Crystals that contain lead: effective hole mass, effective electron mass and minimum direct gap

The values of effective hole mass, effective electron mass and minimum direct gap in the table come from PBEsol calculations in VASP 6.6.1 on 9 crystals that contain lead. Such calculations cannot settle whether each crystal here can be made, and a few of them exist only on paper.

| crystal | hole mass (mₑ) | electron mass (mₑ) | minimum direct gap (eV) |
|---|---|---|---|
| Pb5TeSe2S2 (I4mm) | 0.20 | 0.88 | 0.34 |
| MgFePbH6 (F-43m) | 2.59 | 0.77 | 0.57 |
| HgPbS2 (P3m1) | 0.64 | 0.18 | 0.83 |
| ZnPbS2 (Pmmn) | 0.30 | 0.28 | 1.06 |
| Cd2PbTe3 (P3m1) | 0.51 | 0.18 | 1.11 |
| SrPbSe2 (R-3m) | 0.32 | 0.20 | 1.37 |
| ZrSn2PbO6 (Fm-3m) | 0.46 | 0.26 | 1.74 |
| Sr2PbO4 (I4/mmm) | 1.41 | 0.39 | 1.80 |
| Al2PbB2O7 (R32) | 2.99 | 1.61 | 4.62 |

The effective hole mass does not follow the effective electron mass in any clear way here.